# Crystals of space group I4/mmm that contain phosphorus: calculated maximum atomic spin moment and formation energy

Below we give the maximum atomic spin moment and formation energy for 8 crystals of space group I4/mmm that contain phosphorus, as calculated with PBE in VASP. The mean atomic mass column reflects the composition only and is not a result of the calculations.

```
crystal      max. spin moment of an atom (μB)  formation energy (eV/atom)  mean atomic mass (u)
SrCo2P2                                   0.4                       −0.85                  53.5
Zr4Fe4Si5P2                               0.0                       −0.78                  52.7
Ca2Ni6P5                                  0.0                       −0.78                  45.2
La2Ni2Cu4P5                               0.0                       −0.71                  61.9
Ca2Mn6P5                                  1.9                       −0.69                  43.4
BaMnBiP                                   3.4                       −0.54                 108.1
Ca2Cr6P5                                  2.4                       −0.53                  42.1
CsMn2P2                                   1.9                       −0.51                  60.9
```

The formation energy ranges from −0.85 eV/atom for SrCo2P2 to −0.51 eV/atom for CsMn2P2. A higher formation energy mostly goes with a larger maximum atomic spin moment in this set. La2Ni2Cu4P5 and SrCo2P2 illustrate a departure: the formation energy is −0.71 eV/atom for La2Ni2Cu4P5 and −0.85 eV/atom for SrCo2P2, but the maximum atomic spin moment of La2Ni2Cu4P5 (0.0 μB) is smaller than that of SrCo2P2 (0.4 μB). For the 3 entries that contain manganese, the average formation energy comes to −0.58 eV/atom, while the remaining entries average −0.73 eV/atom.